### Results for films with (0001) faces: work function and density of states near the Fermi level

For 6 films with (0001) faces, the work function and density of states near the Fermi level were computed at the PBE level in CP2K and are listed here. Before these calculations, all structures had already been relaxed with LDA.

| crystal | crystal structure | film | work function (eV) | DOS within 0.2 eV of the Fermi level (states/eV per atom) |
|---|---|---|---|---|
| Ti3Pb(0001) | P6_3/mmc | 4.7 Å | 4.233 | 1.898 |
| La3Sc(0001) | P6_3/mmc | 5.7 Å | 3.453 | 1.545 |
| Ti2O3(0001) | R-3c | 9.2 Å | 2.972 | 0.985 |
| Mo2P2O(0001) | R-3m | 12.4 Å | 4.862 | 0.738 |
| Hf(0001) | P6/mmm | 13.1 Å | 3.198 | 0.684 |
| TaSi2(0001) | P6_222 | 10.9 Å | 4.347 | 0.680 |

In this table, the work function and the density of states near the Fermi level showed no clear relation to each other. Mo2P2O(0001) came out with the largest work function, 4.862 eV, while Ti2O3(0001) had the smallest work function, 2.972 eV.